Results for crystals of space group P3m1 that contain nitrogen: band gaps

The following table holds calculated values of the band gaps for 10 crystals of space group P3m1 that contain nitrogen. The calculations were done with HSEsol in the unnamed plane-wave code. Before these calculations, the structures were relaxed with PBEsol. The column with the mean atomic mass is given by the formula alone and is not a calculated result.

| crystal | mean atomic mass (u) | band gap (eV) |
|---|---|---|
| RuWN2 | 78 | 0.00 |
| CrWN2 | 66 | 0.00 |
| Ga2AsN | 57 | 0.00 |
| TiMo3C2N2 | 48 | 0.00 |
| ScInN2 | 47 | 2.43 |
| Ga2PN | 46 | 0.00 |
| MgSnN2 | 43 | 0.66 |
| ScGaN2 | 36 | 3.42 |
| AlGa2N3 | 35 | 3.57 |
| Al2GaN3 | 28 | 4.40 |

The 5 crystals that contain gallium have a mean band gap of 2.28 eV, and the others one of 0.62 eV. Where the band gap is larger, the mean atomic mass is mostly lower. An exception is seen with ScInN2 and Ga2PN: ScInN2 has the larger band gap (2.43 eV against 0.00 eV), yet its mean atomic mass (47 u) is higher than that of Ga2PN (46 u).